## Transverse speed of sound, bulk modulus, elastic constant C33 and elastic constant C11 for a set of crystals of two elements

Calculated transverse speed of sound, bulk modulus, elastic constant C33 and elastic constant C11 are tabulated for 14 crystals of two elements. Calculations were done with PET-OMat-S in UPET.

| crystal | transverse speed of sound (km/s) | bulk modulus (GPa) | C33 (GPa) | C11 (GPa) |
|---|---|---|---|---|
| WB (I4_1/amd) | 3.349 | 335.48 | 534.00 | 531.23 |
| PtRu4 (P-3m1) | 2.811 | 280.47 | 507.22 | 496.29 |
| CoPt (NiAs type) | 2.482 | 200.71 | 345.17 | 354.92 |
| V8Pt (I4/mmm) | 2.622 | 190.39 | 260.38 | 291.34 |
| WO3 (P6/mmm) | 4.237 | 169.33 | 541.87 | 362.22 |
| Hf2C (CdI2 type) | 1.994 | 143.77 | 285.21 | 311.48 |
| Co2Ag (I4/mmm) | 2.385 | 130.66 | 166.66 | 205.42 |
| ZrSe (NiAs type) | 3.482 | 122.32 | 251.76 | 203.16 |
| AlCu (NiAs type) | 2.590 | 108.39 | 232.70 | 153.65 |
| ZrAl3 (I4/mmm) | 4.309 | 100.49 | 186.84 | 191.60 |
| ScS (NiAs type) | 3.698 | 90.99 | 158.81 | 135.14 |
| Zn3In2 (R-3m) | 1.405 | 40.83 | 40.95 | 78.35 |
| Si3Sb4 (P31c) | 1.786 | 36.03 | 65.29 | 57.03 |
| HfSe2 (I-42d) | 0.998 | 7.30 | 16.88 | 13.62 |

WO3 has the highest elastic constant C33 in the table, at 541.87 GPa. HfSe2 has the lowest, at 16.88 GPa. A higher elastic constant C11 mostly goes with a higher elastic constant C33 here. Compare Co2Ag (elastic constant C11 205.42 GPa, elastic constant C33 166.66 GPa) with AlCu (elastic constant C11 153.65 GPa, elastic constant C33 232.70 GPa). Co2Ag has the higher elastic constant C11, yet the lower elastic constant C33.